Survey of Fermi velocity and density of states near the Fermi level in crystals of two elements

Using Elk with revPBE, we computed the Fermi velocity and density of states near the Fermi level for a set of 15 crystals of two elements, listed in the table that follows. All calculations start from structures relaxed earlier with PBE. Unlike the other columns, the mean atomic mass is taken straight from the formula.

| crystal | structure | mean Fermi velocity (×10⁵ m/s) | DOS within 0.2 eV of the Fermi level (states/eV per atom) | mean atomic mass (u) |
|---|---|---|---|---|
| TiCu | CsCl type | 1.9 | 1.932 | 56 |
| CaY | CsCl type | 2.3 | 1.670 | 64 |
| TiCu | WC type | 2.7 | 1.173 | 56 |
| YZn | CsCl type | 3.0 | 1.127 | 77 |
| ScIr3 | Cu3Au type | 4.0 | 1.053 | 155 |
| YHg | CsCl type | 3.6 | 1.045 | 145 |
| Re2W | I4/mmm | 6.4 | 0.858 | 185 |
| AlRu | CsCl type | 5.4 | 0.821 | 64 |
| WMo2 | I4/mmm | 6.8 | 0.557 | 125 |
| NbN | rock salt | 8.4 | 0.464 | 53 |
| InHg | R-3m | 11.9 | 0.442 | 158 |
| NbC | rock salt | 8.0 | 0.372 | 52 |
| SiC | WC type | 10.8 | 0.284 | 20 |
| TiRu | CsCl type | 6.3 | 0.270 | 74 |
| NbN | NiAs type | 4.5 | 0.205 | 53 |

On the whole, the density of states near the Fermi level and the Fermi velocity run against each other: where the density of states near the Fermi level is higher, the Fermi velocity tends to be lower. Compare NbN (rock salt) with NbN (NiAs type): the density of states near the Fermi level is higher for NbN (rock salt) (0.464 states/eV per atom against 0.205 states/eV per atom), while the Fermi velocity is higher (8.4 ×10⁵ m/s against 4.5 ×10⁵ m/s). The highest density of states near the Fermi level belongs to TiCu (CsCl type) and the lowest density of states near the Fermi level to NbN (NiAs type), with 1.932 states/eV per atom and 0.205 states/eV per atom respectively.